### Single layers that contain tellurium compared by minimum direct gap and mean nearest-neighbour distance

Using PBEsol as implemented in GPAW 26.7.0, we obtain the minimum direct gap and mean nearest-neighbour distance of 14 single layers that contain tellurium, shown in the table.

\begin{tabular}{lrr}
\hline
crystal & minimum direct gap (eV) & mean nearest-neighbour distance (Å) \\
\hline
Sn3TeSeS4 & 1.23 & 2.6132 \\
ZnBiSbTe4 & 0.81 & 2.9295 \\
Sn4TeSeS2 & 0.80 & 2.6592 \\
ZrVPTe2 & 0.31 & 2.5805 \\
SbTeCl & 1.97 & 2.8778 \\
YAsTeSe2 & 1.23 & 2.7709 \\
HfTeSe & 0.85 & 2.7226 \\
InSb3Te6 & 0.72 & 2.9642 \\
CdBiSbTe4 & 0.83 & 2.9913 \\
InSb3Te3Se3 & 0.84 & 2.8272 \\
GeBi2Te3Se & 0.93 & 2.9486 \\
BiSbAs2Te3Se3 & 0.80 & 2.7385 \\
YTeCl & 2.09 & 2.8607 \\
Sb3AsTe3Se3 & 0.78 & 2.7975 \\
\hline
\end{tabular}

We find no clear connection between the mean nearest-neighbour distance and the minimum direct gap of these crystals. YTeCl has the largest minimum direct gap in the table (2.09 eV), and ZrVPTe2 has the smallest minimum direct gap (0.31 eV).